**Calculated lattice parameter c and elastic constant C12 of crystals of space group P4/m that contain aluminium**

The table lists the lattice parameter c and elastic constant C12 of 6 crystals of space group P4/m that contain aluminium, calculated with PET-OMat-S in UPET 0.3.1.

```json
[
  {"crystal": "Ta2Al3", "c (Å)": 4.1573, "C12 (GPa)": 91.18},
  {"crystal": "Al5PtRh4", "c (Å)": 3.1691, "C12 (GPa)": 104.83},
  {"crystal": "Al5Rh4Ru", "c (Å)": 3.0051, "C12 (GPa)": 119.69},
  {"crystal": "Al5Rh4Ir", "c (Å)": 3.0023, "C12 (GPa)": 123.66},
  {"crystal": "Al5CoRh4", "c (Å)": 2.9801, "C12 (GPa)": 113.46},
  {"crystal": "Al5NiRh4", "c (Å)": 2.9733, "C12 (GPa)": 130.39}
]
```

Ordered by elastic constant C12, the crystals fall roughly into the reverse order of lattice parameter c. Compared with Al5CoRh4, Al5Rh4Ru has a higher elastic constant C12 (119.69 GPa against 113.46 GPa) but a larger lattice parameter c (3.0051 Å against 2.9801 Å), contrary to the trend. The elastic constant C12 ranges from 91.18 GPa for Ta2Al3 to 130.39 GPa for Al5NiRh4.